This table holds calculated values of the lattice parameter a and formation energy for 7 crystals of space group R3m that contain molybdenum. The calculations were done in GPAW at the r2SCAN level. The mean atomic mass follows from the formula and does not depend on the calculations.

| crystal | a (Å) | mean atomic mass (u) | formation energy (eV/atom) |
|---|---|---|---|
| TaNbW5Mo | 4.53 | 161 | -0.07 |
| HfMoSiC | 3.24 | 79 | -0.41 |
| TaVMoC2 | 3.05 | 70 | -0.46 |
| ZrMoSiC | 3.26 | 57 | -0.42 |
| CrMoSiC | 2.92 | 47 | -0.02 |
| TiMoSiC | 3.07 | 46 | -0.44 |
| TiMoCN | 3.03 | 42 | -0.85 |

- Among these crystals, TaNbW5Mo has the largest lattice parameter a, at 4.53 Å, and CrMoSiC the smallest lattice parameter a, at 2.92 Å.
- Crystals with a higher mean atomic mass mostly have a larger lattice parameter a as well, although this is a tendency rather than a strict rule.
- Not every pair follows this. Although HfMoSiC has a higher mean atomic mass than ZrMoSiC (79 u against 57 u), its lattice parameter a is smaller (3.24 Å against 3.26 Å).
- Consider TiMoSiC 3.07 Å, ZrMoSiC 3.26 Å, HfMoSiC 3.24 Å. A single element is replaced by the one below it in the same group, yet the lattice parameter a does not change in one direction throughout.